Using PBEsol in VASP, I worked out the net spin moment per atom and density for 8 crystals that contain europium, and these calculated values make up the table below.

```
crystal	net moment per atom (μB)	density (g/cm³)
EuTl2 (P6_3/mmc)	2.3	10.881
EuPd2 (cubic Laves)	2.3	10.765
Eu3In4Pd4 (I-43m)	1.9	8.427
EuCd2SbP (P3m1)	1.4	6.993
SrEuSi3Ge (Imm2)	1.1	5.098
SrEuSi2Ge2 (Imm2)	1.1	5.496
KEuAu2As2 (P-3m1)	1.1	8.225
EuPb3 (P4/mmm)	0.0	11.278
```

Of the crystals in the table, EuPb3 has the highest density (11.278 g/cm³) and SrEuSi3Ge has the lowest density (5.098 g/cm³). No clear trend links the net spin moment per atom to the density in this set of results.